All entries in the table come from PET-OMat-S calculations in UPET 0.3.1 and give the change in volume per atom, substitution energy and distance to the site's neighbours of 6 erbium-doped crystals.

```
crystal,crystal structure,defect,change in volume (%),substitution energy (eV),mean distance to neighbours (Å)
LaAlO3,R-3c,"Er-doped, cell of 40 atoms",-0.852,0.367,2.66
InP,zinc blende,"Er-doped, cell of 32 atoms",0.990,-1.434,2.68
ZnSnP2,I-42d,"Er-doped, cell of 32 atoms",1.169,-0.977,2.65
TiO2,Pnma,"Er-doped, cell of 24 atoms",2.166,0.927,2.15
Al2O3,C2/m,"Er-doped, cell of 60 atoms",2.241,0.614,2.05
SiO2,P3_221,"Er-doped, cell of 27 atoms",7.622,1.290,2.10
```

The highest substitution energy in the table belongs to Er-doped SiO2 (1.290 eV), the lowest substitution energy to Er-doped InP (-1.434 eV). Crystals with a larger distance to the site's neighbours tend to have a lower substitution energy. Exceptions exist. One is Er-doped LaAlO3, whose distance to the site's neighbours of 2.66 Å is larger than the 2.65 Å of Er-doped ZnSnP2, while its substitution energy of 0.367 eV is higher than the -0.977 eV of Er-doped ZnSnP2. Only neutral defects are considered, and the pure elements serve as the reservoir for exchanged atoms.